The following table holds the lattice parameter a and elastic constant C12 of 7 crystals of the Cu3Au type. All values come from calculations with r2SCAN in VASP 6.6.1.

| crystal | a (Å) | C12 (GPa) |
|---|---|---|
| PtRu3 | 3.823 | 221 |
| ThSn3 | 4.744 | 61 |
| MgGa3 | 4.147 | 46 |
| ZrAl3 | 4.082 | 69 |
| NiAg3 | 3.960 | 113 |
| TaCo3 | 3.602 | 193 |
| CaPb3 | 4.917 | 34 |

Sorting by lattice parameter a, we find that the elastic constant C12 mostly falls as the lattice parameter a rises. PtRu3 departs from this tendency. Its lattice parameter a is larger than that of TaCo3 (3.823 Å against 3.602 Å), but its elastic constant C12 is higher (221 GPa against 193 GPa). Among the crystals, PtRu3 reaches the highest elastic constant C12 with 221 GPa, while CaPb3 shows the lowest elastic constant C12 with 34 GPa.